## Density and volume per atom for a set of crystals of space group Cm that contain phosphorus

Calculations with PET-OMat-S in UPET 0.3.1 have given us the density and volume per atom of 10 crystals of space group Cm that contain phosphorus, which are set out in the table below. The mean atomic mass depends only on the formula, so it is not an outcome of the calculations.

| crystal | density (g/cm³) | volume per atom (Å³) | mean atomic mass (u) |
|---|---|---|---|
| AlIn2As2P | 4.6 | 26.3 | 72.9 |
| Al6SbAsP4 | 3.0 | 22.6 | 40.2 |
| In6SbAs4P | 5.2 | 30.2 | 95.1 |
| Al5BP6 | 2.4 | 19.1 | 27.6 |
| Ga3In2As3P2 | 4.9 | 24.7 | 72.6 |
| In3SbAsP | 5.1 | 30.8 | 95.4 |
| SiGeP2 | 4.0 | 17.1 | 40.7 |
| Ga5BP6 | 4.0 | 19.0 | 45.4 |
| Au4As5P | 8.7 | 22.6 | 119.3 |
| In5BP6 | 4.6 | 23.3 | 64.2 |

In most cases, the crystals whose volume per atom is larger are also those whose mean atomic mass is higher. The comparison between AlIn2As2P and Au4As5P runs the other way. Although the volume per atom of AlIn2As2P is larger, at 26.3 Å³ against 22.6 Å³, its mean atomic mass is lower, at 72.9 u against 119.3 u. Another pair that departs from the tendency is Al6SbAsP4 and Ga5BP6. Although the volume per atom of Al6SbAsP4 is larger, at 22.6 Å³ compared with 19.0 Å³, its mean atomic mass is lower, with 40.2 u against 45.4 u for Ga5BP6. The values Al5BP6 19.1 Å³, Ga5BP6 19.0 Å³, In5BP6 23.3 Å³, where one element is replaced by the next one down its group, show no steady trend in the volume per atom. Whether each of these crystals can be prepared is not something the calculations can answer, and a number of them exist only on paper.